**Table of density and volume per atom for crystals of four elements**

We calculated the density and volume per atom of 10 crystals of four elements with PBE in VASP 6.6.1. The results are collected in the table below. Only the mean atomic mass does not come from the calculations. It is computed from the formula.

```
crystal      structure  mean atomic mass (u)  density (g/cm³)  volume per atom (Å³)
CaTiAl2O6          R32                 23.79            3.971                 9.948
CsCdIBr2        P4/mmm                106.41            4.603                38.384
Al2In2Sb3As        R3m                 90.48            4.761                31.553
CaIn2SbP        P6_3mc                 84.49            4.804                29.206
GaIn7As4P4        Pmm2                 81.07            4.939                27.253
AlInCu2O4        P-31m                 41.61            5.693                12.137
ZrHfGe2O8           P2                 45.25            5.966                12.594
HfTi2CN2          Immm                 52.37            8.208                10.596
NbAlAgRu         I-4m2                 82.21            8.517                16.027
Hf2TaNbC4         P4mm                 84.86           11.894                11.848
```

CsCdIBr2 has the largest volume per atom, 38.384 Å³. CaTiAl2O6 has the smallest, 9.948 Å³. As a rule of thumb for this table, the larger the volume per atom, the higher the mean atomic mass. Not every pair of crystals follows it. Compare GaIn7As4P4 and Hf2TaNbC4. GaIn7As4P4 has the larger volume per atom, 27.253 Å³ against 11.848 Å³. Its mean atomic mass, however, is lower: 81.07 u against 84.86 u. Averaged over the 3 crystals that contain oxygen, the volume per atom is 11.560 Å³. Averaged over the rest, it is 23.552 Å³.